### The densities of states near the Fermi level of crystals of space group P-62m

Calculations with LDA in SIESTA gave the densities of states near the Fermi level of 14 crystals of space group P-62m, which are collected in the table below. The crystal structures had been relaxed with r2SCAN before these calculations were made. Unlike the other columns, the mean atomic mass was taken from the formula rather than calculated.

```
crystal,DOS within 0.2 eV of the Fermi level (states/eV per atom),mean atomic mass (u)
ScNiGe,0.6,58.8
ScPdSi,0.6,59.8
ScCuGe,0.2,60.4
NiRuSi,1.2,62.6
Hg2SnF6,0.1,70.4
ScRuGe,0.3,72.9
ScRhGe,0.4,73.5
ZrPdSi,0.4,75.2
NbPdSi,0.9,75.8
Pd6Si2Ge,0.2,85.3
TaPdSi,0.8,105.2
HfRhGe,0.7,118.0
CaCdPb,0.2,119.9
Pt2Si,0.2,139.4
```

No crystal in the table exceeded NiRuSi in density of states near the Fermi level (1.2 states/eV per atom), and none fell below Hg2SnF6 (0.1 states/eV per atom). The values did not reveal any clear connection between the mean atomic mass and the density of states near the Fermi level.